**Crystals that contain hafnium: density, formation energy, density of states near the Fermi level and mean nearest-neighbour distance**

Below are calculated values of the density, formation energy, density of states near the Fermi level and mean nearest-neighbour distance for 12 crystals that contain hafnium. The method throughout was PBE, run in VASP 6.6.1.

<table>
<tr><th>crystal</th><th>structure</th><th>density (g/cm³)</th><th>formation energy (eV/atom)</th><th>DOS within 0.2 eV of the Fermi level (states/eV per atom)</th><th>mean nearest-neighbour distance (Å)</th></tr>
<tr><td>BaHfFe2Si2</td><td>P4mm</td><td>6.5</td><td>-0.3701</td><td>0.7</td><td>2.5278</td></tr>
<tr><td>ZrHfSi2</td><td>Pmmm</td><td>7.5</td><td>-0.5094</td><td>0.5</td><td>2.7278</td></tr>
<tr><td>HfTiSi4</td><td>Amm2</td><td>6.1</td><td>-0.5567</td><td>0.2</td><td>2.5373</td></tr>
<tr><td>HfNiIrSi2</td><td>I-4m2</td><td>11.0</td><td>-0.7761</td><td>0.6</td><td>2.4379</td></tr>
<tr><td>Hf3Nb2C5</td><td>I4/mmm</td><td>10.8</td><td>-0.8587</td><td>0.3</td><td>2.2646</td></tr>
<tr><td>Hf3TaC4</td><td>R-3m</td><td>13.0</td><td>-0.9467</td><td>0.2</td><td>2.2868</td></tr>
<tr><td>ZrHf2C3</td><td>I4/mmm</td><td>10.5</td><td>-0.9810</td><td>0.1</td><td>2.3210</td></tr>
<tr><td>HfTiN</td><td>Cmmm</td><td>9.5</td><td>-1.2858</td><td>0.5</td><td>2.1402</td></tr>
<tr><td>Hf2CN</td><td>R-3m</td><td>13.1</td><td>-1.4492</td><td>0.2</td><td>2.2912</td></tr>
<tr><td>Hf5C2N3</td><td>R-3m</td><td>13.2</td><td>-1.5116</td><td>0.2</td><td>2.2765</td></tr>
<tr><td>HfTi3TaN5</td><td>R3m</td><td>9.2</td><td>-1.5639</td><td>0.4</td><td>2.1617</td></tr>
<tr><td>Sr2HfNbO6</td><td>I4/m</td><td>6.6</td><td>-3.0973</td><td>0.3</td><td>2.1688</td></tr>
</table>

Taken across the table, the crystals with the larger mean nearest-neighbour distance mostly show the higher formation energy too. Compare Hf2CN and Hf3Nb2C5. Although Hf2CN has the larger mean nearest-neighbour distance (2.2912 Å, with 2.2646 Å for Hf3Nb2C5), its formation energy is lower, at -1.4492 eV/atom against -0.8587 eV/atom. Nearly matching mean nearest-neighbour distance values, 2.1617 Å for HfTi3TaN5 and 2.1688 Å for Sr2HfNbO6, sit alongside a clear difference in formation energy, -1.5639 eV/atom against -3.0973 eV/atom. Formation energy runs from -3.0973 eV/atom for Sr2HfNbO6 up to -0.3701 eV/atom for BaHfFe2Si2. PBE usually gives volumes slightly larger than measured, and so densities slightly too low.